# Calculated formation energy and maximum zone-centre phonon frequency without LO shift for crystals that contain aluminium

I ran r2SCAN calculations in the unnamed code for 14 crystals that contain aluminium, and the table collects the resulting formation energy and maximum zone-centre phonon frequency without LO shift.

\begin{tabular}{lrr}
\hline
crystal & formation energy (eV/atom) & max. phonon at Γ, no LO shift (cm⁻¹) \\
\hline
AlWO4 (C2/m) & -2.7072 & 895.01 \\
YAl4N5 (I4/mmm) & -1.2604 & 865.21 \\
AlBiO3 (R3c) & -2.2643 & 742.35 \\
AlGa2As2N (P3m1) & -0.3635 & 570.55 \\
AlWS4 (C2/m) & -0.8036 & 461.06 \\
Al3Ga2InP6 (Pm) & -0.5969 & 445.27 \\
Al3Ir (P6\_3/mmc) & -0.7453 & 421.45 \\
AlInAsP (R3m) & -0.5003 & 376.83 \\
Al5Mo3 (P4/mmm) & -0.1566 & 374.61 \\
Al2GaIn2As5 (R3m) & -0.4740 & 372.54 \\
Al4NiPt3 (R3) & -0.9923 & 370.99 \\
Al5Cu3Pt2 (P4/mmm) & -0.5228 & 367.61 \\
Ta3Al5 (P4/mmm) & -0.2777 & 331.64 \\
AlNi2Mo (Heusler) & -0.1789 & 311.86 \\
\hline
\end{tabular}

AlWO4 has the highest maximum zone-centre phonon frequency without LO shift, at 895.01 cm⁻¹, while AlNi2Mo has the lowest, at 311.86 cm⁻¹. In most cases, a crystal whose formation energy is higher has a maximum zone-centre phonon frequency without LO shift that is lower. AlGa2As2N goes against this. Its formation energy is higher than that of Al4NiPt3 (-0.3635 eV/atom against -0.9923 eV/atom), yet its maximum zone-centre phonon frequency without LO shift is higher (570.55 cm⁻¹ against 370.99 cm⁻¹).